**Calculated degree of spin polarisation near the Fermi level, volume per atom and net spin moment per atom for crystals of two elements**

The table lists the degree of spin polarisation near the Fermi level, volume per atom and net spin moment per atom of 7 crystals of two elements, calculated with PBEsol in VASP 6.6.1.

| crystal | degree of spin polarisation (%) | volume per atom (Å³) | net moment per atom (μB) |
|---|---|---|---|
| Fe4Ni (I4/m) | 36 | 11.095 | 2.16 |
| Fe3N2 (I4/mmm) | 31 | 8.774 | 1.13 |
| Co2Cu (C2/m) | 64 | 10.683 | 1.04 |
| FeSi (rock salt) | 60 | 12.512 | 0.53 |
| TiAg (CsCl type) | 2 | 16.861 | 0.50 |
| Fe3Mo (Cu3Au type) | 42 | 11.274 | 0.43 |
| V3Ge (P6_3/mmc) | 2 | 13.231 | 0.03 |

- The volume per atom and the net spin moment per atom largely move in opposite directions.
- Compare Fe4Ni with Fe3N2: Fe4Ni has the larger volume per atom (11.095 Å³ versus 8.774 Å³) but the larger net spin moment per atom (2.16 μB versus 1.13 μB).
- The 4 crystals that contain iron have a mean volume per atom of 10.914 Å³, the others one of 13.592 Å³.
- The volume per atom ranges from 8.774 Å³ for Fe3N2 to 16.861 Å³ for TiAg.
- Fe4Ni and Fe3Mo match closely in volume per atom, 11.095 Å³ against 11.274 Å³, but not in net spin moment per atom, 2.16 μB against 0.43 μB.